The table below lists defect formation energy and density of states near the Fermi level for 9 hafnium vacancies, all calculated with PBEsol in SIESTA.

```
crystal    crystal structure                                                               defect  defect formation energy (eV)  DOS within 0.4 eV of the Fermi level (states/eV per atom)
ZrHf3Mo8                 R3m          Hf vacancy (next to 3 Hf, 12 Mo and 1 Zr), cell of 35 atoms                         5.947                                                      0.724
Hf2Cu                 I4/mmm  Hf vacancy, −1% biaxial strain in the (001) plane, cell of 26 atoms                         3.332                                                      0.691
HfTi2N3                P-3m1                                         Hf vacancy, cell of 47 atoms                         2.999                                                      0.358
HfSi                    Pnma                                         Hf vacancy, cell of 31 atoms                         2.045                                                      0.355
ZrHf4C5                 R-3m                           Hf vacancy (site 1 of 2), cell of 29 atoms                        10.004                                                      0.316
ZrHf2TiN4                R3m                           Hf vacancy (site 1 of 2), cell of 31 atoms                         2.965                                                      0.293
HfN                rock salt                                         Hf vacancy, cell of 31 atoms                         2.494                                                      0.278
HfC                   I4/mmm  Hf vacancy, +1% biaxial strain in the (001) plane, cell of 31 atoms                         9.578                                                      0.246
HfTaC2                  R-3m                                         Hf vacancy, cell of 27 atoms                         6.662                                                      0.215
```

For these crystals, the density of states near the Fermi level does not follow the defect formation energy in any consistent way. The density of states near the Fermi level runs from 0.215 states/eV per atom for the Hf vacancy in HfTaC2 up to 0.724 states/eV per atom for the Hf vacancy in ZrHf3Mo8. All defects here are neutral. Their energies refer to atoms exchanged with the pure elements.